Results for crystals of three elements: minimum direct gaps

For 12 crystals of three elements, the minimum direct gaps were calculated with PBE using GPAW, and the results are given below. Structural relaxation had been done earlier with PBEsol, and those structures were used as input. The mean atomic mass was not a result of the calculations. It followed directly from the formula.

| crystal | mean atomic mass (u) | minimum direct gap (eV) |
|---|---|---|
| LuScF6 (P2/m) | 41.74 | 4.96 |
| BeWO4 (F-43m) | 42.81 | 4.76 |
| Na4H3F (Pm-3m) | 14.25 | 4.74 |
| HfSiO4 (C2) | 45.10 | 4.57 |
| SrAl4O7 (C2/c) | 25.63 | 3.95 |
| Li7SbO6 (R3) | 19.02 | 3.91 |
| Ba2TiO4 (I4/mmm) | 55.22 | 2.03 |
| Al5As4P (Cm) | 46.56 | 1.91 |
| HfGe3O8 (P-42m) | 43.70 | 1.83 |
| Ag3AsS3 (R3c) | 70.67 | 1.43 |
| InTlS2 (R-3m) | 95.83 | 1.10 |
| Pb6SeS5 (C2/m) | 123.54 | 0.29 |

As a tendency, the mean atomic mass was lower for crystals with a larger minimum direct gap. Against this tendency, the mean atomic mass of BeWO4 (42.81 u) was higher than that of Li7SbO6 (19.02 u), even though its minimum direct gap was larger (4.76 eV against 3.91 eV).

The calculated minimum direct gap was largest for LuScF6 (4.96 eV) and smallest for Pb6SeS5 (0.29 eV). The 3 crystals that contain sulfur had a mean minimum direct gap of 0.94 eV, the others one of 3.63 eV.